Crystals of space group P4mm: formation energy and density

This entry records calculated formation energy and density for 18 crystals of space group P4mm. All values were obtained with LDA as implemented in VASP 6.6.1.

```
crystal      formation energy (eV/atom)  density (g/cm³)
TiFeNiRe                         -0.081             11.8
Ti2Al10W3Mo                      -0.201              7.1
WSeO6                            -1.432              6.0
Co3Ni3Pt2                        -0.051             13.6
CsYO2                            -2.490              5.2
Ti2W2SiGe                        -0.405             10.2
Ti2NbAl10W3                      -0.237              7.0
Zr2Ge2SeS                        -1.250              6.9
TiCoCu2                          -0.144              8.3
TaAlCoIr                         -0.631             14.3
AgAu3PtIr                         0.108             19.0
ZrTi2Pb3O9                       -2.721              8.3
Fe3CoNiPt                         0.064             11.6
YScGa2N4                         -1.195              6.1
Ag2Au3Pt                         -0.002             17.2
BaZrAg2Sb4                       -0.477              7.8
Ti2Ge2SeS                        -0.969              6.3
Sr2ZrTiO6                        -3.609              5.3
```

The highest formation energy in the table belongs to AgAu3PtIr, at 0.108 eV/atom. The lowest belongs to Sr2ZrTiO6, at -3.609 eV/atom. On the whole, the formation energy is higher where the density is higher, though the tendency is not strict. Comparing TaAlCoIr with TiCoCu2 gives a counterexample. The density is higher for TaAlCoIr (14.3 g/cm³ against 8.3 g/cm³), while the formation energy is lower (-0.631 eV/atom against -0.144 eV/atom). For the 4 entries that contain oxygen, the formation energy averages -2.563 eV/atom. The remaining entries average -0.391 eV/atom.